Calculated density and minimum optical phonon frequency of crystals of space group P6/mmm

Using UPET 0.3.1 at the PET-OMAD-S level, the density and minimum optical phonon frequency were obtained for 10 crystals of space group P6/mmm. They are listed below. The mean atomic mass column is obtained from the formula, not from the calculations.

| crystal | density (g/cm³) | mean atomic mass (u) | min. optical phonon at Γ (cm⁻¹) |
|---|---|---|---|
| SrCu5 | 7.3 | 67.6 | 74.79 |
| SrPd5 | 9.5 | 103.3 | 66.04 |
| BaPd5 | 9.9 | 111.6 | 63.55 |
| CaPd5 | 9.1 | 95.4 | 59.90 |
| NbAu2 | 16.1 | 162.3 | 49.48 |
| LaHg2 | 11.9 | 180.0 | 44.37 |
| LiCdC12 | 2.5 | 18.8 | -27.59 |
| LiPt5 | 15.9 | 163.7 | -76.85 |
| WS3 | 4.3 | 70.0 | -116.48 |
| TeSeO6 | 4.5 | 37.8 | -201.82 |

In this table the minimum optical phonon frequency and the density show no clear relation. Crystals that contain palladium (3 of them) have an average minimum optical phonon frequency of 63.16 cm⁻¹, and the others one of -36.30 cm⁻¹. The extremes of minimum optical phonon frequency are SrCu5 with 74.79 cm⁻¹ and TeSeO6 with -201.82 cm⁻¹.

Negative values in the phonon table are to be read as imaginary frequencies. Their presence shows that the structure, as given, is unstable.